## Transverse speed of sound, longitudinal speed of sound and estimated Vickers hardness of crystals that contain arsenic

The table covers 8 crystals that contain arsenic. Their transverse speed of sound, longitudinal speed of sound and estimated Vickers hardness were not measured but calculated, using PBEsol as implemented in CP2K 2026.2.

| crystal | transverse speed of sound (km/s) | longitudinal speed of sound (km/s) | estimated Vickers hardness (GPa) |
|---|---|---|---|
| In2SbAs (P-4m2) | 2.0 | 3.7 | 3.30 |
| InAs (wurtzite) | 2.1 | 4.0 | 3.70 |
| AlIn2SbAs2 (Imm2) | 2.3 | 4.2 | 3.98 |
| In2AsP (P-4m2) | 2.4 | 4.4 | 4.30 |
| GaAs (wurtzite) | 2.8 | 4.8 | 6.04 |
| AlGa4As5 (I-4) | 2.9 | 5.0 | 6.29 |
| AlAs (wurtzite) | 3.2 | 5.7 | 5.61 |
| AlAs (zinc blende) | 3.3 | 5.8 | 5.84 |

The highest estimated Vickers hardness in the table belonged to AlGa4As5 (6.29 GPa), the lowest to In2SbAs (3.30 GPa). In most pairs of crystals, the one with the higher longitudinal speed of sound also had the higher estimated Vickers hardness.

An example that did not follow was AlAs (wurtzite) against GaAs. The longitudinal speed of sound was 5.7 km/s for AlAs (wurtzite) and 4.8 km/s for GaAs, yet the estimated Vickers hardness of AlAs (wurtzite) (5.61 GPa) was lower than that of GaAs (6.04 GPa). The mean estimated Vickers hardness was 3.82 GPa for the 4 crystals that contain indium and 5.95 GPa for the rest.